### Band gaps of crystals that contain fluorine

Calculations with MS2 in GPAW 26.7.0 were carried out for 12 crystals that contain fluorine, and the resulting band gaps are collected in the table. Structural relaxation was done separately with PBEsol, and the relaxed structures were used as input. The column with the mean atomic mass is derived from the formula, not from the calculated results.

```
crystal,structure,mean atomic mass (u),band gap (eV)
CsPbF3,cubic perovskite,79,2.64
AgF,rock salt,63,0.00
TiTl2F6,P-3m1,63,4.04
CsTiTlF6,P3m1,55,4.38
AlAuF4,Cmmm,50,0.63
Cs2SiF6,Fm-3m,45,7.86
Rb2KFeF6,Fm-3m,38,2.50
GaCuF4,Cmmm,35,0.00
RbAlF4,P4/mbm,31,7.73
MnCrN2F2,Cmmm,29,0.00
CrNF,Cmmm,28,0.00
KAlF4,P4/mbm,24,7.65
```

The mean band gap is 5.34 eV for the 3 crystals that contain aluminium and 2.38 eV for all others in the table. No consistent tendency linking band gap to mean atomic mass can be made out from these data. These results say nothing about whether all the crystals can be produced. Some of them are purely hypothetical.